**Change in volume per atom and distance to the site's neighbours across point defects in crystals that contain selenium**

Here we collect 10 point defects in crystals that contain selenium. For each, the change in volume per atom and distance to the site's neighbours were calculated with PET-MAD-S 1.6+D3(BJ), using UPET 0.3.1.

```
crystal	crystal structure	defect	change in volume (%)	mean distance to neighbours (Å)
ZrSe3	P2_1/m	16.7% Bi	4.7	3.17
Bi4Se3	R-3m	Te-doped, cell of 28 atoms	1.0	3.05
GaInSe2	R3m	Te-doped, cell of 28 atoms	1.8	2.78
Al8Se7S	Cm	Pb-doped, cell of 32 atoms	0.8	2.73
SnSe2	CdI2 type	16.7% Hf	-0.2	2.69
Sb2Se3	Pnma	8.33% As	-0.6	2.69
HfSeS	P-3m1	Zr-doped, cell of 24 atoms	0.3	2.67
HfSe2	CdI2 type	12.5% P	-2.7	2.52
InSe	R3m	7.14% Al	-1.1	2.50
Cd6SeS5	Cm	Zn-doped, cell of 36 atoms	-1.4	2.39
```

- Crystals with a larger distance to the site's neighbours mostly have a larger change in volume per atom as well, although this is a tendency rather than a strict rule.
- An exception appears with Sb2Se3 with 8.33% As and Zr-doped HfSeS. The change in volume per atom of Sb2Se3 with 8.33% As is smaller (-0.6 %, against 0.3 % for Zr-doped HfSeS), even though Sb2Se3 with 8.33% As has the larger distance to the site's neighbours (2.69 Å, against 2.67 Å).
- For the distance to the site's neighbours, the two extremes are ZrSe3 with 16.7% Bi, at 3.17 Å, and Zn-doped Cd6SeS5, at 2.39 Å.